# Calculated densities of states near the Fermi level of crystals that contain indium

The table lists the densities of states near the Fermi level of 7 crystals that contain indium, calculated with PBE+SOC in Elk. Structural relaxation was done separately, with PBEsol. The column of mean atomic mass is derived from the formula alone.

```
crystal,structure,DOS within 0.2 eV of the Fermi level (states/eV per atom),mean atomic mass (u)
InCu2,P6/mmm,0.22,81
MgIn3,Cu3Au type,0.39,92
LuIn3,Cu3Au type,0.43,130
YIn3,Cu3Au type,0.47,108
ScIn3,Cu3Au type,0.51,97
InP,rock salt,0.53,73
LaIn3,Cu3Au type,0.53,121
```

No clear link between density of states near the Fermi level and mean atomic mass is visible here. In the series ScIn3 0.51 states/eV per atom, YIn3 0.47 states/eV per atom, LaIn3 0.53 states/eV per atom, one element moves down its group, but the density of states near the Fermi level neither rises nor falls throughout.